Calculated mean nearest-neighbour distance, band gap and effective electron mass of sheets that contain sulfur

For 6 sheets that contain sulfur, the table reports mean nearest-neighbour distance, band gap and effective electron mass as obtained from calculations with rVV10. These calculations were carried out in the unnamed code.

\begin{tabular}{lrrrr}
\hline
crystal & form & mean nearest-neighbour distance (Å) & band gap (eV) & electron mass (mₑ) \\
\hline
In2SeS & 4 layers & 2.6337 & 0.50 & 0.15 \\
InSbS & single layer & 2.6653 & 1.59 & 0.24 \\
Th2SeS5 & 2 layers & 2.5440 & 1.39 & 0.35 \\
InS & 4 layers & 2.5674 & 0.66 & 0.18 \\
Ga4Se3S & 4 layers & 2.4560 & 0.77 & 0.13 \\
SiS2 & 2 layers & 2.3354 & 1.36 & 0.29 \\
\hline
\end{tabular}

Where the band gap is larger, the effective electron mass is usually larger as well. The trend does not hold for InSbS relative to Th2SeS5. The band gap is larger for InSbS (1.59 eV) than for Th2SeS5 (1.39 eV). The effective electron mass of InSbS (0.24 mₑ) is nonetheless smaller than that of Th2SeS5 (0.35 mₑ). Of the crystals listed, InSbS has the largest band gap, at 1.59 eV. The smallest band gap belongs to In2SeS, at 0.50 eV.